The table lists the density and volume per atom of 13 crystals with the fcc structure, all calculated with PBE+SOC in VASP.

```
crystal,density (g/cm³),volume per atom (Å³)
Ta,15.98,18.8
Pd,11.54,15.3
Bi,10.62,32.7
Lu,10.13,28.7
Cu,8.79,12.0
Mn,8.49,10.7
Cr,7.29,11.8
As,6.43,19.4
Ti,4.58,17.3
Ba,3.59,63.6
Sc,3.03,24.6
Al,2.71,16.5
Be,1.90,7.9
```

In this table, the density and the volume per atom show no clear relation. Mean atomic mass in u, divided by volume per atom in Å³, times 1.6605, gives the density in g/cm³. Of all entries, Ta shows the highest density and Be the lowest density.